Crystals of space group P-62m: elastic constant C12, elastic constant C44 and Young's modulus

For this exercise we computed the elastic constant C12, elastic constant C44 and Young's modulus of 6 crystals of space group P-62m with PET-MAD-S 1.6, using UPET 0.3.1, and collected the results in the following table.

```
crystal     C12 (GPa)  C44 (GPa)  Young's modulus (GPa)
Ta3V7C6           170      92.97                    321
Zr3VRu3Si2         90      92.97                    248
Y3SiF5             60       9.61                     65
Sc6VTe2            48      50.94                     84
NaScAg2As2         46      27.98                     78
YAgSi              46      62.37                    130
```

Crystals with a higher Young's modulus tend to have a higher elastic constant C44 as well. Averaged over the 3 crystals that contain vanadium, the Young's modulus comes to 218 GPa, compared with 91 GPa for the rest of the table.